Results for crystals that contain fluorine: mean nearest-neighbour distance and longitudinal speed of sound

For 10 crystals that contain fluorine, the mean nearest-neighbour distance and longitudinal speed of sound were calculated with PET-OMat-S using UPET 0.3.1. The results are tabulated below.

| crystal | structure | mean nearest-neighbour distance (Å) | longitudinal speed of sound (km/s) |
|---|---|---|---|
| BaClF | P4/nmm | 2.88 | 3.8 |
| CaTlF3 | cubic perovskite | 2.44 | 3.9 |
| CsMnF3 | cubic perovskite | 2.38 | 4.5 |
| KPdF3 | cubic perovskite | 2.33 | 4.8 |
| MnF2 | rutile | 2.15 | 5.7 |
| CdCoF4 | Cmmm | 2.09 | 5.0 |
| ZnCo3F8 | P2/m | 2.05 | 5.7 |
| CoNiF4 | Cmmm | 2.03 | 5.9 |
| TiCoF6 | P4/mmm | 1.90 | 6.3 |
| MgMnF6 | Fm-3m | 1.86 | 6.8 |

The table showed a tendency for the mean nearest-neighbour distance to be smaller in crystals whose longitudinal speed of sound was higher. One case ran the other way: MnF2, with the higher longitudinal speed of sound (5.7 km/s against 5.0 km/s for CdCoF4), had a mean nearest-neighbour distance of 2.15 Å, larger than the 2.09 Å of CdCoF4. The mean nearest-neighbour distance was largest for BaClF (2.88 Å) and smallest for MgMnF6 (1.86 Å).